Crystals of space group Pm compared by density and band gap

Calculations with PBEsol in VASP 6.6.1 provided the density and band gap of 10 crystals of space group Pm, which are summarized in the table below. The mean atomic mass requires no calculation of the crystal. It is obtained from the formula alone.

| crystal | density (g/cm³) | band gap (eV) | mean atomic mass (u) |
|---|---|---|---|
| Mg3ZnSeS3 | 2.887 | 2.5 | 39.2 |
| Mg2Sc2AlGaO8 | 3.917 | 3.6 | 25.9 |
| Si7PbC8 | 4.645 | 0.8 | 31.2 |
| Ga4As3P | 5.050 | 0.7 | 66.8 |
| Hf2Si3GeN8 | 5.900 | 2.2 | 44.7 |
| ZrHfTi2Si4 | 6.291 | 0.0 | 59.7 |
| NiAg11Sn3Sb | 10.058 | 0.0 | 107.7 |
| Ta2VCN2 | 11.696 | 0.0 | 75.5 |
| HfTa2WMo2C6 | 12.704 | 0.0 | 82.3 |
| PtIrSiGe | 13.407 | 0.0 | 122.0 |

The density and the band gap tend to move in opposite directions: a higher density usually comes with a smaller band gap. Not every pair follows the rule. For Mg2Sc2AlGaO8 the density is 3.917 g/cm³ and for Mg3ZnSeS3 it is 2.887 g/cm³, yet the band gap of Mg2Sc2AlGaO8 (3.6 eV) is larger than that of Mg3ZnSeS3 (2.5 eV).